## Calculated bulk modulus and Debye temperature for crystals of four elements

The following 10 crystals of four elements were calculated with SevenNet-0+D3(BJ) in SevenNet. The table gives their bulk modulus and Debye temperature.

<table>
<tr><th>crystal</th><th>structure</th><th>bulk modulus (GPa)</th><th>elastic Debye temperature (K)</th></tr>
<tr><td>HfTi2SiO8</td><td>Immm</td><td>219.7</td><td>634.1</td></tr>
<tr><td>In2SiGeO7</td><td>Imma</td><td>218.2</td><td>544.7</td></tr>
<tr><td>HfTi2VO8</td><td>Cm</td><td>165.2</td><td>438.1</td></tr>
<tr><td>LaY3Zr4O14</td><td>R-3m</td><td>164.1</td><td>526.8</td></tr>
<tr><td>Ca2HfSnO6</td><td>C2/m</td><td>155.8</td><td>498.8</td></tr>
<tr><td>YIn2Cu3O6</td><td>C2/m</td><td>126.8</td><td>265.7</td></tr>
<tr><td>BaSrCa2F8</td><td>P2/m</td><td>70.4</td><td>346.6</td></tr>
<tr><td>GaBP2O8</td><td>P-4</td><td>41.9</td><td>469.4</td></tr>
<tr><td>Cs2GePbCl6</td><td>Fm-3m</td><td>26.5</td><td>166.2</td></tr>
<tr><td>Hf4SN4O</td><td>Cm</td><td>23.3</td><td>185.2</td></tr>
</table>

There is a positive tendency: where the bulk modulus is higher, the Debye temperature is usually higher. HfTi2VO8 is an exception to this: its bulk modulus is higher than that of Ca2HfSnO6 (165.2 GPa against 155.8 GPa), yet its Debye temperature is lower (438.1 K against 498.8 K).